## Fermi velocity, lattice parameter a and density of states near the Fermi level of crystals with the bcc structure

Calculations with WC, performed in Quantum ESPRESSO, provide the Fermi velocity, lattice parameter a and density of states near the Fermi level of the 10 crystals with the bcc structure gathered in the following table.

| crystal | mean Fermi velocity (×10⁵ m/s) | a (Å) | DOS within 0.2 eV of the Fermi level (states/eV per atom) |
|---|---|---|---|
| Cs | 5.4 | 6.05 | 1.3 |
| Rb | 7.4 | 5.61 | 0.9 |
| Na | 10.7 | 4.20 | 0.5 |
| Sn | 14.9 | 3.74 | 0.6 |
| In | 15.1 | 3.73 | 0.4 |
| Nb | 5.7 | 3.28 | 1.5 |
| Ti | 3.1 | 3.21 | 2.2 |
| W | 8.1 | 3.16 | 0.5 |
| Fe | 4.1 | 2.79 | 0.9 |
| Co | 3.2 | 2.77 | 1.5 |

In most cases, a crystal with a higher Fermi velocity than another has a lower density of states near the Fermi level. Among the departures from this tendency is Nb. Its Fermi velocity of 5.7 ×10⁵ m/s exceeds the 4.1 ×10⁵ m/s of Fe, whereas its density of states near the Fermi level (1.5 states/eV per atom) is higher than the 0.9 states/eV per atom found for Fe.